## Calculated elastic constant C11 and volume per atom for crystals that contain aluminium

The table lists the elastic constant C11 and volume per atom of 9 crystals that contain aluminium, calculated with MACE-MPA-0 in MACE 0.3.16. The column for mean atomic mass is derived from the formula alone.

| crystal | C11 (GPa) | mean atomic mass (u) | volume per atom (Å³) |
|---|---|---|---|
| Sc4AlN5 (I4/m) | 405 | 27.68 | 10.9 |
| Al2CuRu (P4/mmm) | 290 | 54.64 | 13.4 |
| AlCu2W (Heusler) | 217 | 84.48 | 13.4 |
| Al2CuRh (P4mm) | 87 | 55.10 | 14.0 |
| Al7Pd3 (Im-3m) | 200 | 50.81 | 16.8 |
| AlInAu6 (P4/mmm) | 122 | 165.45 | 18.1 |
| Al5B2As5P2 (R3m) | 130 | 42.36 | 19.9 |
| AlGa3In4P8 (P3m1) | 121 | 58.95 | 23.7 |
| Al3Sb2As (P3m1) | 96 | 66.56 | 27.6 |

Elastic constant C11 and volume per atom mostly move in opposite directions here. One exception: Al5B2As5P2 has a higher elastic constant C11 than Al2CuRh (130 GPa against 87 GPa), while its volume per atom is larger (19.9 Å³ against 14.0 Å³).